Listed are 15 films with (11-20) faces that contain gold with their mean nearest-neighbour distance and surface energy, all calculated with PBE as implemented in GPAW.

\begin{tabular}{lrrrr}
\hline
crystal & crystal structure & film & mean nearest-neighbour distance (Å) & surface energy (J/m²) \\
\hline
NaAuTe(11-20) & P6\_3/mmc & 4.7 Å & 2.762 & 0.216 \\
LiAuSn(11-20) & P6\_3/mmc & 4.7 Å & 2.769 & 0.596 \\
AuSbTe2(11-20) & R3m & 8.3 Å & 2.741 & 0.274 \\
AuGe2SbTe5(11-20) & P3m1 & 4.2 Å & 2.722 & 0.090 \\
HfGaAu(11-20) & P-6m2 & 8.9 Å & 2.732 & 1.481 \\
YAuGe(11-20) & P6\_3mc & 9.0 Å & 2.693 & 1.233 \\
Ba2AgAuBi2(11-20) & P-6m2 & 10.0 Å & 3.023 & 0.534 \\
InCuAuSb(11-20) & P3m1 & 6.5 Å & 2.658 & 0.658 \\
FeAuSe2(11-20) & R3m & 4.1 Å & 2.427 & 0.143 \\
ScAuGe(11-20) & P6\_3mc & 8.7 Å & 2.631 & 1.235 \\
AgAu(11-20) & WC type & 5.9 Å & 2.803 & 0.896 \\
Rb4AuIrC4(11-20) & P-3m1 & 11.0 Å & 2.114 & 0.259 \\
Li4Mg2GaAu(11-20) & R3m & 4.6 Å & 2.715 & 0.673 \\
InAgAu3(11-20) & P3m1 & 9.2 Å & 2.792 & 0.617 \\
LaAuO2(11-20) & R-3m & 5.8 Å & 2.100 & 0.692 \\
\hline
\end{tabular}

The mean nearest-neighbour distances span 2.100 Å (LaAuO2(11-20)) to 3.023 Å (Ba2AgAuBi2(11-20)). The mean nearest-neighbour distance and the surface energy show no clear relation in this table. With mean nearest-neighbour distances of 2.693 Å and 2.715 Å, YAuGe(11-20) and Li4Mg2GaAu(11-20) are almost alike in mean nearest-neighbour distance, yet their surface energies differ clearly: 1.233 J/m² against 0.673 J/m².